## Calculated densities of states near the Fermi level of crystals that contain niobium

For 7 crystals that contain niobium, the densities of states near the Fermi level given below were calculated with LDA using Elk. A relaxation with r2SCAN+D3(BJ) preceded these calculations and supplied the crystal structures. The mean atomic mass is not a calculated result but follows directly from the chemical formula.

```
crystal  structure  DOS within 0.2 eV of the Fermi level (states/eV per atom)  mean atomic mass (u)
NbTe2     P6_3/mmc                                                      1.041                116.04
NbTe2          R3m                                                      0.978                116.04
NbSe2     P6_3/mmc                                                      0.965                 83.62
NbSe2          R3m                                                      0.941                 83.62
NbS2      P6_3/mmc                                                      0.923                 52.34
TaNbS4       P-6m2                                                      0.858                 67.02
NbO2           R3m                                                      0.763                 41.63
```

Where the density of states near the Fermi level is higher, the mean atomic mass is usually higher too. One departure from the trend concerns NbS2 and TaNbS4. The density of states near the Fermi level is 0.923 states/eV per atom for NbS2 and 0.858 states/eV per atom for TaNbS4, while the mean atomic mass is 52.34 u and 67.02 u respectively, so the mean atomic mass of NbS2 is lower. Of all entries, the highest density of states near the Fermi level belongs to NbTe2 (P6_3/mmc) (1.041 states/eV per atom) and the lowest density of states near the Fermi level to NbO2 (0.763 states/eV per atom).